**Distance to the site's neighbours and change in volume per atom of point defects in crystals that contain oxygen**

The values of distance to the site's neighbours and change in volume per atom in this table are calculated, not measured. They come from MACE-MPA-0 runs in MACE 0.3.16 for 9 point defects in crystals that contain oxygen.

```
crystal    crystal structure                                              defect  mean distance to neighbours (Å)  change in volume (%)
WO3                     Cmcm                                              25% Nb                            1.996                  2.10
Ba2NbFeO6             P4/mmm                                            4.17% Cl                            2.539                  6.29
ZrHfO4                 I-4m2                          Bi-doped, cell of 30 atoms                            2.281                  2.69
TiO2                P4_2/mnm     6.25% Ta, −1% biaxial strain in the (001) plane                            1.984                  0.70
ReO3                  P6_322  16.7% Nb, +1.5% biaxial strain in the (0001) plane                            2.007                  0.96
La2MgMnO6                R-3                          Ca-doped, cell of 40 atoms                            2.209                  2.63
Ba2ZrO4               I4/mmm                          Sb-doped, cell of 35 atoms                            2.041                 -0.09
IrO2                    Pa-3                                            12.5% Al                            1.985                 -1.77
Cu2SeO                 P-4m2                                             12.5% F                            2.198                  0.92
```

Crystals with a larger distance to the site's neighbours mostly have a larger change in volume per atom as well. The tendency has exceptions. Sb-doped Ba2ZrO4 has a larger distance to the site's neighbours than WO3 with 25% Nb, at 2.041 Å against 1.996 Å. Yet its change in volume per atom is smaller, at -0.09 % against 2.10 %.